We look at the density, mean nearest-neighbour distance and minimum direct gap of 10 crystals that contain caesium. The numbers are calculated, not measured. The method is LAK, and the program is VASP 6.6.1. Note the difference in origin: the mean atomic mass is set by the formula, while the other values are calculated.

\begin{tabular}{lrrrrr}
\hline
crystal & structure & density (g/cm³) & mean nearest-neighbour distance (Å) & minimum direct gap (eV) & mean atomic mass (u) \\
\hline
CsSrF3 & R-3c & 4.287 & 2.53 & 7.1 & 56 \\
CsCaBr3 & cubic perovskite & 3.698 & 3.09 & 5.5 & 83 \\
Cs2NaAlCl6 & Fm-3m & 3.266 & 2.65 & 5.1 & 53 \\
CsCaH3 & cubic perovskite & 2.987 & 2.49 & 3.8 & 35 \\
CsSrH3 & cubic perovskite & 3.207 & 2.64 & 3.3 & 45 \\
CsPbI3 & Cmcm & 4.971 & 3.41 & 2.9 & 144 \\
Cs2PdCl4 & P4/mmm & 3.262 & 2.70 & 2.0 & 73 \\
CsPt2Se3 & R-3m & 7.048 & 2.69 & 1.3 & 127 \\
CsLiSO & P3m1 & 3.004 & 2.16 & 1.2 & 47 \\
CsZnSb & P-6m2 & 4.623 & 3.15 & 0.8 & 107 \\
\hline
\end{tabular}

The mean nearest-neighbour distance and the mean atomic mass tend to go together. A larger mean nearest-neighbour distance mostly comes with a higher mean atomic mass. Compare CsCaBr3 with CsPt2Se3. The mean nearest-neighbour distance of CsCaBr3 is larger, 3.09 Å against 2.69 Å. But the mean atomic mass of CsCaBr3 is lower, 83 u against 127 u. Compare Cs2PdCl4 with CsPt2Se3. The mean nearest-neighbour distance is almost equal, 2.70 Å against 2.69 Å. The mean atomic mass, however, is 73 u against 127 u.